Calculated mean nearest-neighbour distance, lattice parameter c and formation energy of crystals of space group I-42d that contain tellurium

Below are 11 crystals of space group I-42d that contain tellurium. Their mean nearest-neighbour distance, lattice parameter c and formation energy were calculated using PBEsol as implemented in VASP 6.6.1. The mean atomic mass is not a calculated result but follows from the formula.

| crystal | mean nearest-neighbour distance (Å) | c (Å) | formation energy (eV/atom) | mean atomic mass (u) |
|---|---|---|---|---|
| LiAlTe2 | 2.653 | 11.7540 | -0.664 | 72.28 |
| NaAlTe2 | 2.738 | 10.2233 | -0.624 | 76.29 |
| KGaTe2 | 2.831 | 9.1331 | -0.623 | 91.01 |
| MgCdTe2 | 2.793 | 12.9545 | -0.598 | 97.98 |
| LiGaTe2 | 2.649 | 11.7638 | -0.579 | 82.97 |
| ScCuTe2 | 2.626 | 12.2932 | -0.560 | 90.93 |
| NaGaTe2 | 2.737 | 10.2794 | -0.533 | 86.98 |
| Cd2TeS | 2.607 | 12.2624 | -0.481 | 96.12 |
| ZnCdTe2 | 2.677 | 12.4747 | -0.386 | 108.25 |
| Al2TeC | 2.169 | 9.9609 | -0.150 | 48.39 |
| MnCdTe2 | 2.725 | 12.7443 | -0.139 | 105.64 |

Crystals with a higher mean atomic mass tend to have a larger lattice parameter c as well. The tendency does not hold for KGaTe2 against LiAlTe2: the mean atomic mass is higher for KGaTe2 (91.01 u against 72.28 u), whereas its lattice parameter c is smaller (9.1331 Å against 11.7540 Å). Averaged over the 4 crystals that contain cadmium, the lattice parameter c is 12.6090 Å. For the others it is 10.7725 Å. Of these crystals, MgCdTe2 has the largest lattice parameter c, at 12.9545 Å, whilst KGaTe2 has the smallest lattice parameter c, at 9.1331 Å. The lattice parameter c decreases step by step along LiGaTe2 11.7638 Å, NaGaTe2 10.2794 Å, KGaTe2 9.1331 Å, in which only one element changes down its group.